**Computed maximum gap near the Fermi level, substitution energy and change in volume per atom across point defects in crystals that contain arsenic**

Table of maximum gap near the Fermi level, substitution energy and change in volume per atom, calculated with PBEsol in VASP 6.6.1, covering 6 point defects in crystals that contain arsenic.

```
crystal    crystal structure                      defect  max. gap near the Fermi level (eV)  substitution energy (eV)  change in volume (%)
GaAlAs2                P-4m2  Sn-doped, cell of 32 atoms                                 0.7                     1.373                  2.10
AlInAs2                P-4m2  Se-doped, cell of 32 atoms                                 0.5                     0.318                  0.94
Li2NbAsO6                 R3  Hf-doped, cell of 40 atoms                                 2.9                     0.502                  0.72
ZnSiAs2                I-42d  Al-doped, cell of 32 atoms                                 1.1                    -0.020                  0.55
Al3InAs3P                 Cm  Mg-doped, cell of 32 atoms                                 1.3                     0.291                 -0.30
Na3AsS4                I-43m  Ge-doped, cell of 32 atoms                                 1.4                     0.089                 -0.78
```

Most crystals with a larger change in volume per atom have a higher substitution energy too, but the trend is not strict. Compare Se-doped AlInAs2 with Hf-doped Li2NbAsO6: Se-doped AlInAs2 has the larger change in volume per atom (0.94 % against 0.72 %) but the lower substitution energy (0.318 eV against 0.502 eV). The defect energies are for neutral defects, with atoms exchanged with the pure elements.